For 12 films that contain copper, the mean nearest-neighbour distance, density of states near the Fermi level and surface energy were calculated with PBEsol using GPAW. The results are tabulated below.

| crystal | crystal structure | film | mean nearest-neighbour distance (Å) | DOS within 0.2 eV of the Fermi level (states/eV per atom) | surface energy (J/m²) |
|---|---|---|---|---|---|
| CuRu(10-10) | R-3m | 5.3 Å | 2.495 | 1.513 | 2.5 |
| ScCu(010) | Cmcm | 4.9 Å | 2.630 | 1.141 | 1.3 |
| AlNiCu(11-20) | P3m1 | 4.0 Å | 2.405 | 0.994 | 1.8 |
| CoCu3(110) | Pmmm | 6.1 Å | 2.433 | 0.847 | 1.8 |
| CdCuS2(11-20) | P3m1 | 5.7 Å | 2.271 | 0.825 | 0.5 |
| SrGaCu2(11-20) | R-3m | 8.5 Å | 2.577 | 0.679 | 1.1 |
| CuAu3Sn4(10-10) | P-3m1 | 3.7 Å | 2.673 | 0.476 | 0.6 |
| AlCu(11-20) | R-3m | 5.5 Å | 2.477 | 0.454 | 1.3 |
| Li4AlCu2Ag(11-20) | R-3m | 10.6 Å | 2.515 | 0.401 | 0.8 |
| CdCuGe(010) | Ima2 | 6.3 Å | 2.563 | 0.362 | 0.9 |
| CuAu(110) | P4/mmm | 8.0 Å | 2.653 | 0.290 | 1.4 |
| ZnCuTeS(11-20) | R3m | 3.8 Å | 2.244 | 0.238 | 0.4 |

Sorting by the surface energy did not bring the mean nearest-neighbour distance into any clear order here. CuAu3Sn4(10-10) had the largest mean nearest-neighbour distance, at 2.673 Å, and ZnCuTeS(11-20) the smallest, at 2.244 Å.